Maximum atomic spin moment and gap between filled and empty levels computed for point defects in crystals that contain oxygen

Calculations with PBE in CP2K 2026.2 gave the maximum atomic spin moment and gap between filled and empty levels of the 9 point defects in crystals that contain oxygen listed here. The geometries used here came from an earlier relaxation with PBEsol.

```
crystal    crystal structure                                                                defect  max. spin moment of an atom (μB)  gap between filled and empty levels (eV)
TiFe2PbO6                 R3                            Fe vacancy (site 1 of 2), cell of 39 atoms                             3.891                                     0.210
TaAlO4                  P2/c                                          Ta vacancy, cell of 23 atoms                             0.886                                     0.000
MgTiO3                   R-3                                                               4.17% N                             0.864                                     0.984
ZrHfTi2O8               Cmm2                                                               12.5% P                             0.828                                     0.000
SiO2                    Ima2                                                               6.25% N                             0.820                                     1.090
ScAlO3                   R3c                                          Al vacancy, cell of 39 atoms                             0.450                                     0.056
NaScO2                  R-3m  Pb-doped, +4.5% biaxial strain in the (0001) plane, cell of 28 atoms                             0.437                                     0.000
SnO2                P4_2/mnm                                      F interstitial, cell of 25 atoms                             0.334                                     0.615
Al3GaO6                   R3                                            Zn-doped, cell of 40 atoms                             0.117                                     0.000
```

No clear relation between the gap between filled and empty levels and the maximum atomic spin moment appeared in this table. The 3 crystals that contain aluminium had a mean gap between filled and empty levels of 0.019 eV, the others a mean of 0.483 eV.